This section treats 18 crystals that contain oxygen. The table gives their density and maximum zone-centre phonon frequency without LO shift, each computed with PET-OMAD-S+D3(BJ) in UPET.

```
crystal                    density (g/cm³)  max. phonon at Γ, no LO shift (cm⁻¹)
SiO2 (P3_221)                          2.7                               1118.81
CrMoO6 (Pm)                            3.6                               1042.92
CaTiO3 (cubic perovskite)              4.1                                600.53
GeO2 (P3_221)                          4.4                                894.74
SrZrO3 (cubic perovskite)              5.5                                581.31
GeO2 (I4_1/amd)                        5.6                                803.49
BaSrTi2O6 (Fm-3m)                      5.8                                800.07
Li2BiPO6 (R3)                          5.9                                717.41
Li2NbBiO6 (R3)                         6.1                                713.96
SnO2 (I4_1/amd)                        6.2                                733.24
BaTiO3 (cubic perovskite)              6.3                                467.05
Li2BiSbO6 (R3)                         6.4                                610.72
Ag2CO3 (P2_1/m)                        6.5                               1491.34
Si2GePbO8 (Pm)                         6.7                                880.30
GaBiSeO6 (P312)                        7.1                                694.48
BaTi2PbO6 (Fm-3m)                      7.4                                781.40
MgZnW2O8 (P2)                          7.5                                898.63
SrHfO3 (cubic perovskite)              7.7                                600.70
```

The data reveal no systematic link between the maximum zone-centre phonon frequency without LO shift and the density.